### The formation energy, density and mean nearest-neighbour distance of crystals of three elements

For a first look at crystals of three elements, the table shows the formation energy, density and mean nearest-neighbour distance of 9 of them, as calculated with r2SCAN in the unnamed plane-wave code. The mean atomic mass in the table is not a result of the calculations. It follows directly from the chemical formula.

| crystal | formation energy (eV/atom) | mean atomic mass (u) | density (g/cm³) | mean nearest-neighbour distance (Å) |
|---|---|---|---|---|
| NaCrO2 (R-3m) | −2.279 | 26.7 | 4.4 | 2.0982 |
| Ti2RuSi2 (P4/mbm) | −0.835 | 50.6 | 5.8 | 2.4533 |
| NiRuSi2 (P2_1) | −0.593 | 54.0 | 7.5 | 2.3636 |
| RuSiGe (P4/nmm) | −0.273 | 67.3 | 7.4 | 2.4187 |
| SrZn3Cu2 (P6/mmm) | −0.177 | 68.5 | 6.6 | 2.6559 |
| LiSbSe2 (Pmmn) | −0.705 | 71.7 | 5.1 | 2.7486 |
| HfSiGe (F222) | −0.439 | 93.1 | 9.2 | 2.6671 |
| ZrHfSe4 (R-3m) | −1.182 | 97.6 | 7.3 | 2.6712 |
| NiAgAu2 (F-43m) | 0.153 | 140.1 | 14.7 | 2.7388 |

Crystals with a higher formation energy mostly have a higher density as well. The trend is not followed by SrZn3Cu2 and NiRuSi2. The formation energy of SrZn3Cu2 is higher (−0.177 eV/atom, against −0.593 eV/atom for NiRuSi2), while the density of SrZn3Cu2, at 6.6 g/cm³, is lower than the 7.5 g/cm³ of NiRuSi2. A further exception shows up when we compare LiSbSe2 with ZrHfSe4. Even though LiSbSe2 has the higher formation energy of the two (−0.705 eV/atom versus −1.182 eV/atom), the density of LiSbSe2 is lower, with 5.1 g/cm³ while ZrHfSe4 reaches 7.3 g/cm³. Of all the crystals in the table, NiAgAu2 has the highest formation energy, 0.153 eV/atom, and NaCrO2 has the lowest, −2.279 eV/atom.